Germanium vacancies in crystals that contain tin: outward shift of the neighbours, maximum shift of a host atom and defect formation energy

The values in the table are computed ones: the outward shift of the neighbours, maximum shift of a host atom and defect formation energy of 10 germanium vacancies in crystals that contain tin, from PET-MAD-S 1.6 runs in UPET.

| crystal | crystal structure | defect | mean outward shift of neighbours (Å) | max. shift of a host atom (Å) | defect formation energy (eV) |
|---|---|---|---|---|---|
| Ge5Sn3 | R3m | Ge vacancy (site 4 of 5), cell of 31 atoms | -0.517 | 1.89 | 2.16 |
| Si5Ge7Sn2 | Imm2 | Ge vacancy (site 2 of 4), cell of 27 atoms | -0.469 | 1.83 | 2.25 |
| Si3Ge5Sn2 | Imm2 | Ge vacancy (site 2 of 3), cell of 29 atoms | -0.432 | 1.30 | 2.22 |
| Ge7Sn5 | C2 | Ge vacancy (site 1 of 4), cell of 23 atoms | -0.146 | 1.04 | 1.38 |
| Si3Ge4Sn | I2_12_12_1 | Ge vacancy (next to 2 Si and 2 Sn), cell of 31 atoms | -0.367 | 0.81 | 2.22 |
| GeSn3 | P-4m2 | Ge vacancy, −1.6% biaxial strain in the (001) plane, cell of 31 atoms | -0.427 | 0.47 | 1.59 |
| Ge4Sn | Imm2 | Ge vacancy (site 5 of 5), cell of 29 atoms | -0.382 | 0.46 | 2.42 |
| Si4Ge3Sn | Pmm2 | Ge vacancy (next to 2 Ge and 2 Sn), cell of 31 atoms | -0.364 | 0.46 | 1.83 |
| Ge2Sn | P3m1 | Ge vacancy (next to 1 Ge and 3 Sn), cell of 23 atoms | -0.354 | 0.36 | 1.81 |
| SiGe6Sn | P3m1 | Ge vacancy (site 2 of 6), cell of 31 atoms | -0.278 | 0.31 | 2.66 |

If you compare two crystals from the table, the one with the larger maximum shift of a host atom usually has the smaller outward shift of the neighbours. An example that breaks the trend is the Ge vacancy in Ge7Sn5, which has a larger maximum shift of a host atom than the Ge vacancy in Ge4Sn (1.04 Å and 0.46 Å) but an outward shift of the neighbours that is larger (-0.146 Å and -0.382 Å).